The table below lists the volume per atom and density of 9 crystals of space group C2/m that contain selenium, calculated with LDA in SIESTA 5.4.2. No calculation is needed for the mean atomic mass, which is fixed by the formula of each crystal.

| crystal | mean atomic mass (u) | volume per atom (Å³) | density (g/cm³) |
|---|---|---|---|
| Ge4TeSeS2 | 70.15 | 21.3 | 5.47 |
| InSe | 96.90 | 24.6 | 6.53 |
| Zr3HfSe8 | 90.33 | 21.2 | 7.09 |
| V2CoSe4 | 68.10 | 15.9 | 7.12 |
| ZrPtSe4 | 100.36 | 21.7 | 7.67 |
| HfTeSe | 128.35 | 25.4 | 8.38 |
| TaPtSe2S2 | 99.68 | 19.6 | 8.44 |
| HfPtSe4 | 114.91 | 21.6 | 8.82 |
| TaPtSe4 | 115.32 | 21.4 | 8.94 |

A larger volume per atom mostly goes together with a higher mean atomic mass in this table. Exceptions exist, such as InSe compared with TaPtSe4. The volume per atom of InSe (24.6 Å³) is larger than that of TaPtSe4 (21.4 Å³), but its mean atomic mass (96.90 u) is lower than 115.32 u.

Of all entries, HfTeSe has the largest volume per atom, at 25.4 Å³, while V2CoSe4 has the smallest volume per atom, at 15.9 Å³. Zr3HfSe8 and TaPtSe4 have almost the same volume per atom (21.2 Å³ and 21.4 Å³), but clearly differ in mean atomic mass (90.33 u and 115.32 u). As LDA typically underestimates volumes slightly, the calculated densities are expected to be slightly too high.